**Mean nearest-neighbour distance, density of states near the Fermi level, work function and surface energy across films with (110) faces that contain vanadium**

We ran PBEsol in Quantum ESPRESSO 7.5 on 8 films with (110) faces that contain vanadium. What came out is the mean nearest-neighbour distance, density of states near the Fermi level, work function and surface energy you see in the table.

```
crystal,crystal structure,film,mean nearest-neighbour distance (Å),DOS within 0.2 eV of the Fermi level (states/eV per atom),work function (eV),surface energy (J/m²)
TiVN2(110),P4/mmm,8.3 Å,2.014,0.7,3.3,1.30
TiTaVC3(110),I4mm,4.3 Å,2.057,0.5,3.7,1.90
ScVAl2(110),Pmmm,9.1 Å,2.620,1.2,3.9,1.57
V2MnFe(110),P4/mmm,4.0 Å,2.306,1.0,4.7,2.93
Ta2V(110),I4/mmm,6.7 Å,2.643,1.3,4.8,2.61
V(110),bcc,8.4 Å,2.457,1.6,4.9,2.67
VNi2(110),Immm,10.2 Å,2.429,0.9,5.0,2.59
NbVO4(110),I4_1md,9.4 Å,1.896,0.4,5.3,1.02
```

Which crystal has the highest density of states near the Fermi level? That's V(110), at 1.6 states/eV per atom. The lowest belongs to NbVO4(110), at 0.4 states/eV per atom. Put the mean nearest-neighbour distance next to the density of states near the Fermi level. Mostly, when one goes up, so does the other. Here's an exception. The mean nearest-neighbour distance of TiTaVC3(110), 2.057 Å, is larger than the 2.014 Å of TiVN2(110). Even so, the density of states near the Fermi level of TiTaVC3(110) is lower: 0.5 states/eV per atom, where TiVN2(110) has 0.7 states/eV per atom.